Below you'll find density, minimum direct gap and mean nearest-neighbour distance for 15 crystals that contain arsenic. These are calculated values. I used VASP 6.6.1 with r2SCAN+rVV10. The mean atomic mass column comes straight from the formula, not from the calculations.

| crystal | density (g/cm³) | mean atomic mass (u) | minimum direct gap (eV) | mean nearest-neighbour distance (Å) |
|---|---|---|---|---|
| Ca3SbAs (Pm-3m) | 3.233 | 63 | 0.964 | 2.9563 |
| BAs (zinc blende) | 5.215 | 43 | 3.436 | 2.0696 |
| NaMgAs (P4/nmm) | 2.995 | 41 | 1.707 | 2.7578 |
| Ga6Sb3As2P (Pm) | 5.346 | 80 | 0.382 | 2.4726 |
| AsPTe2Se (R3m) | 5.726 | 88 | 0.640 | 2.7500 |
| Ga3AsP2 (I-4m2) | 4.590 | 58 | 1.730 | 2.3748 |
| Al4As3P (Pc) | 3.413 | 45 | 1.711 | 2.4090 |
| B2SbAs (P3m1) | 5.723 | 55 | 1.247 | 2.1235 |
| As4Te3S3 (Cm) | 5.105 | 78 | 0.739 | 2.5047 |
| Al6AsN5 (R32) | 2.990 | 26 | 1.038 | 1.8580 |
| BaCd2As2 (P-3m1) | 6.223 | 102 | 0.728 | 2.8553 |
| InAgAsCl (P3m1) | 5.010 | 83 | 0.726 | 2.5456 |
| Al2B4As3N3 (Amm2) | 3.317 | 30 | 1.287 | 1.6966 |
| BAs (P3m1) | 3.838 | 43 | 0.885 | 1.9439 |
| AlBSbAs (P3m1) | 4.724 | 59 | 1.169 | 2.2389 |

Mean atomic mass and minimum direct gap tend to go opposite ways. Where the mean atomic mass is higher, the minimum direct gap is usually smaller. Compare Ga3AsP2 with Al6AsN5. Ga3AsP2 has a higher mean atomic mass (58 u against 26 u). Its minimum direct gap, though, is larger: 1.730 eV against 1.038 eV. BAs (zinc blende) has the largest minimum direct gap, at 3.436 eV. Ga6Sb3As2P has the smallest, at 0.382 eV.